# How point defects in crystals that contain oxygen compare in maximum atomic spin moment and maximum gap near the Fermi level

None of the numbers below were measured. The maximum atomic spin moment and maximum gap near the Fermi level of these 8 point defects in crystals that contain oxygen were calculated with r2SCAN+rVV10 in VASP 6.6.1. These calculations start from structures that had already been relaxed with another method, PBE.

| crystal | crystal structure | defect | max. spin moment of an atom (μB) | max. gap near the Fermi level (eV) |
|---|---|---|---|---|
| BiFeO3 | R3c | La-doped, cell of 30 atoms | 4.03 | 1.516 |
| MgZnCdO3 | Imm2 | Cu-doped, cell of 30 atoms | 0.65 | 0.664 |
| WO3 | P4/nmm | H interstitial, cell of 33 atoms | 0.38 | 0.573 |
| YScB2O6 | R-3 | Y vacancy, cell of 39 atoms | 0.30 | 4.516 |
| AlInO3 | R32 | Pb-doped, cell of 40 atoms | 0.22 | 1.265 |
| Y2Hf2O7 | Fd-3m | In-doped, cell of 44 atoms | 0.12 | 3.701 |
| LaVO4 | I4_1/amd | Sn-doped, cell of 36 atoms | 0.12 | 3.232 |
| HfO2 | P4_2/nmc | Y-doped, +0.75% biaxial strain in the (001) plane, cell of 24 atoms | 0.08 | 5.199 |

La-doped BiFeO3 has the largest maximum atomic spin moment in the table, at 4.03 μB, and Y-doped HfO2 the smallest, at 0.08 μB. Look down the table and a trend appears: crystals whose maximum atomic spin moment is larger usually have a maximum gap near the Fermi level that is smaller. Not every crystal fits. La-doped BiFeO3 has a maximum atomic spin moment of 4.03 μB and the H interstitial in WO3 one of 0.38 μB, so the maximum atomic spin moment of La-doped BiFeO3 is larger. Yet the maximum gap near the Fermi level of La-doped BiFeO3 is larger: 1.516 eV against 0.573 eV.